This table covers 10 crystals of three elements. Its columns show the elastic constant C11, maximum zone-centre phonon frequency without LO shift and Young's modulus. Each value is the result of a calculation with EAM, done in LAMMPS 22 Jul 2025.

| crystal | structure | C11 (GPa) | max. phonon at Γ, no LO shift (cm⁻¹) | Young's modulus (GPa) |
|---|---|---|---|---|
| Co3AgW2 | R-3m | 342.1 | 403.0 | 213 |
| AlCoPt2 | R3m | 307.6 | 291.1 | 165 |
| Co5Ni2Pt3 | P4/mmm | 290.7 | 299.1 | 165 |
| Fe3Ni4Pt | R-3m | 289.6 | 301.7 | 156 |
| Al5CoNi4 | P4/m | 279.0 | 380.1 | 204 |
| Co3Ni2Pd | P3m1 | 277.3 | 306.0 | 171 |
| Fe2PdPt | P3m1 | 261.0 | 273.2 | 137 |
| Fe2CoNi | R-3m | 260.4 | 294.9 | 128 |
| Co2CuAg | P3m1 | 193.0 | 285.2 | 110 |
| CoCu2Ag2 | R3m | 189.2 | 249.0 | 101 |

At the top for maximum zone-centre phonon frequency without LO shift stands Co3AgW2, with 403.0 cm⁻¹. At the bottom stands CoCu2Ag2, with 249.0 cm⁻¹. There is a clear trend. A higher maximum zone-centre phonon frequency without LO shift tends to come with a higher Young's modulus. A few crystals may break it. The tendency does not hold for Fe3Ni4Pt and AlCoPt2. With 301.7 cm⁻¹ against 291.1 cm⁻¹, Fe3Ni4Pt has the higher maximum zone-centre phonon frequency without LO shift, but with 156 GPa against 165 GPa, its Young's modulus is lower.